## Work function and density of states near the Fermi level of films with (11-20) faces that contain silicon

Below are work function and density of states near the Fermi level of 16 films with (11-20) faces that contain silicon. All values were calculated with PBE using CP2K.

| crystal | crystal structure | film | work function (eV) | DOS within 0.2 eV of the Fermi level (states/eV per atom) |
|---|---|---|---|---|
| CaSiGe(11-20) | R3m | 5.9 Å | 3.658 | 0.75 |
| Sr2Ca3Al5Si5(11-20) | – | 10 Å, Sr at the surface | 3.849 | 0.42 |
| CaSi2(11-20) | CdI2 type | 7.7 Å | 4.073 | 0.36 |
| Si2Ge3C3(11-20) | P3m1 | 4.9 Å | 4.282 | 0.26 |
| CaAlSi(11-20) | – | 10 Å, Ca at the surface | 4.316 | 0.45 |
| ZrNbSi2(11-20) | R-3m | 7.4 Å | 4.386 | 0.66 |
| HfSi(11-20) | NiAs type | 9.3 Å | 4.471 | 0.49 |
| CaYSi4(11-20) | – | 8 Å, Y at the surface | 4.476 | 0.49 |
| SiGeC(11-20) | P3m1 | 5.0 Å | 4.514 | 0.24 |
| TaSi2SnC2(11-20) | P3m1 | 9.3 Å | 4.588 | 0.31 |
| WSiC2(11-20) | R3m | 9.3 Å | 4.614 | 0.40 |
| SiSn2C(11-20) | P3m1 | 5.9 Å | 4.705 | 0.63 |
| WSiN2(11-20) | P3m1 | 5.8 Å | 4.789 | 0.21 |
| Si3Ge2Sn2C3(11-20) | R3m | 5.4 Å | 4.816 | 0.47 |
| Co2NiSi6(11-20) | P-3m1 | 7.6 Å | 5.065 | 0.57 |
| CoPtSi4(11-20) | R-3m | 7.8 Å | 5.082 | 0.44 |

The work function and the density of states near the Fermi level do not follow each other in any clear way here. The work function ranges from 3.658 eV for CaSiGe(11-20) to 5.082 eV for CoPtSi4(11-20).